Crystals that contain scandium: minimum direct gap, minimum optical phonon frequency, maximum zone-centre phonon frequency without LO shift and mean nearest-neighbour distance

SIESTA 5.4.2 calculations at the optB88-vdW level provide the minimum direct gap, minimum optical phonon frequency, maximum zone-centre phonon frequency without LO shift and mean nearest-neighbour distance listed here for 9 crystals that contain scandium.

| crystal | minimum direct gap (eV) | min. optical phonon at Γ (cm⁻¹) | max. phonon at Γ, no LO shift (cm⁻¹) | mean nearest-neighbour distance (Å) |
|---|---|---|---|---|
| LiScO2 (P6_3/mmc) | 3.828 | −138 | 936 | 1.8674 |
| Sr2ScNbO6 (Fm-3m) | 2.662 | −146 | 840 | 2.1776 |
| YScAlN3 (P3m1) | 1.578 | 142 | 654 | 2.2337 |
| ScInN2 (R-3m) | 2.188 | 131 | 566 | 2.2895 |
| YSc2InN4 (I4/mmm) | 0.688 | 94 | 536 | 2.3285 |
| ScInN2 (P4/mmm) | 0.510 | 143 | 496 | 2.3067 |
| ScSbTeSe2 (R3m) | 0.800 | 51 | 245 | 2.8277 |
| Sc4GeTe7 (P-3m1) | 1.071 | 26 | 242 | 2.9068 |
| ScBiTeSe2 (R3m) | 1.167 | 45 | 238 | 2.8560 |

- As a rule, a larger minimum direct gap goes with a smaller mean nearest-neighbour distance in this table, though not in every case.
- One exception is Sc4GeTe7: its minimum direct gap is larger than that of ScInN2 (P4/mmm) (1.071 eV against 0.510 eV), yet its mean nearest-neighbour distance is larger (2.9068 Å against 2.3067 Å).
- With 3.828 eV, LiScO2 has the largest minimum direct gap listed, while ScInN2 (P4/mmm) has the smallest at 0.510 eV.

Imaginary phonon frequencies are listed as negative values in this table. Any such entry means the structure is unstable as given.